**Table of bulk modulus, formation energy and Young's modulus for crystals that contain magnesium**

For 18 crystals that contain magnesium, we calculated the bulk modulus, formation energy and Young's modulus with PET-OMat-S in UPET 0.3.1, and the results are listed in the table.

```
crystal         structure  bulk modulus (GPa)  formation energy (eV/atom)  Young's modulus (GPa)
MgCd3               P-6m2                  38                       −0.03                   20.6
Mg5Hg                P2/m                  37                       −0.07                   40.6
Mg6AuSb              Amm2                  41                       −0.20                   39.7
MgZn3Ge2Sn2N8          P1                 137                       −0.21                  188.7
MgZn3C4N8            R-3m                  97                       −0.24                   82.3
MgCo6Si2Ge4         P-6m2                 161                       −0.30                  214.9
LiY3Mg2Pd2           R-3m                  43                       −0.31                   27.2
K4MgAsP               R3m                  15                       −0.38                   20.6
Ca2MgCdPd            Imm2                  40                       −0.45                   38.1
MgZnCd2Te3Se         Pmm2                  38                       −0.61                   40.9
GdMg2Pt9             R-3m                 164                       −0.63                   73.8
Mg3Cd4Te6Se            Cm                  35                       −0.67                   34.6
Mg3ZnCd2Te6          P31m                  35                       −0.67                   36.2
MgTiSb2S6              R3                  39                       −0.75                   41.2
MgCdTeSe       I2_12_12_1                  39                       −0.79                   37.9
MgZn2SeS2            P3m1                  59                       −0.97                   65.1
MgCdSeS              Pmm2                  49                       −0.98                   44.8
Mg4Cd4Se3S5           R3m                  50                       −0.98                   45.3
```

Take Mg5Hg and MgZnCd2Te3Se. Their Young's moduli are close, 40.6 GPa and 40.9 GPa, while their formation energies are clearly apart, −0.07 eV/atom and −0.61 eV/atom. Knowing the Young's modulus of a crystal here tells you little about its formation energy. It helps to group the crystals. Those that contain sulfur, 4 in all, have a mean formation energy of −0.92 eV/atom, while the others come to −0.40 eV/atom.